# Results for crystals of space group P4/mmm: c-axis thermal expansion coefficient at 300 K, formation energy and elastic constant C12

The following table holds c-axis thermal expansion coefficient at 300 K, formation energy and elastic constant C12 of 8 crystals of space group P4/mmm, as computed with PET-OMAD-S in UPET 0.3.1. Mean atomic mass needs no calculation. The formula fixes it.

| crystal | c-axis thermal expansion coefficient at 300 K (×10⁻⁶/K) | formation energy (eV/atom) | C12 (GPa) | mean atomic mass (u) |
|---|---|---|---|---|
| TiVC2 | 7.8 | −0.7355 | 176.4 | 30.7 |
| Cd3SnTe4 | 19.8 | −0.2756 | 45.3 | 120.8 |
| TiTaC2 | 6.5 | −0.8866 | 217.1 | 63.2 |
| WMo3 | 5.4 | −0.0036 | 187.3 | 117.9 |
| TiTa3C4 | 3.0 | −0.7951 | 257.4 | 79.8 |
| HfNbC2 | 5.8 | −0.8484 | 203.3 | 73.9 |
| TiNbC2 | 6.8 | −0.8173 | 194.2 | 41.2 |
| GaAlN2 | 11.2 | −0.7601 | 18.9 | 31.2 |

The c-axis thermal expansion coefficient at 300 K is largest for Cd3SnTe4 (19.8 ×10⁻⁶/K) and smallest for TiTa3C4 (3.0 ×10⁻⁶/K). The elastic constant C12 and the c-axis thermal expansion coefficient at 300 K tend to move in opposite directions: a higher elastic constant C12 usually comes with a smaller c-axis thermal expansion coefficient at 300 K. Not every pair follows the pattern. For TiTaC2 and WMo3, the elastic constants C12 are 217.1 GPa and 187.3 GPa, so TiTaC2 has the higher elastic constant C12, yet the c-axis thermal expansion coefficients at 300 K are 6.5 ×10⁻⁶/K and 5.4 ×10⁻⁶/K, and the c-axis thermal expansion coefficient at 300 K of TiTaC2 is the larger one. Among these crystals, 5 contain carbon. Their c-axis thermal expansion coefficient at 300 K averages 6.0 ×10⁻⁶/K, while the rest average 12.1 ×10⁻⁶/K.